Table of crystals that contain tin with computed mean nearest-neighbour distance and formation energy

We computed mean nearest-neighbour distance and formation energy with PBE in VASP 6.6.1 for 7 crystals that contain tin, and the table gives the results. The mean atomic mass column is not a result of the calculations but follows from the formula.

\begin{tabular}{lrrrr}
\hline
crystal & structure & mean nearest-neighbour distance (Å) & formation energy (eV/atom) & mean atomic mass (u) \\
\hline
Rb2SnPbBr6 & P4/mmm & 3.19 & -1.2928 & 97.6 \\
Li5Sn7 & I4mm & 2.81 & -0.1751 & 72.1 \\
Si6GeSn2C3 & Cm & 2.09 & 0.3609 & 42.9 \\
AgAu4Sn & P-6m2 & 2.79 & -0.0410 & 169.1 \\
Si5Ge4SnC2 & Cm & 2.14 & 0.2375 & 47.8 \\
Si2Sn3 & R3m & 2.62 & 0.1729 & 82.5 \\
Si7Sn5 & P3m1 & 2.51 & 0.1785 & 65.8 \\
\hline
\end{tabular}

At one end of the mean nearest-neighbour distance range we find Rb2SnPbBr6 with 3.19 Å, and at the other end Si6GeSn2C3 with 2.09 Å. The ranking by mean nearest-neighbour distance is the exact reverse of the ranking by formation energy for every crystal in the table. These calculations say nothing about whether every crystal here can actually be made. Some are known only on paper.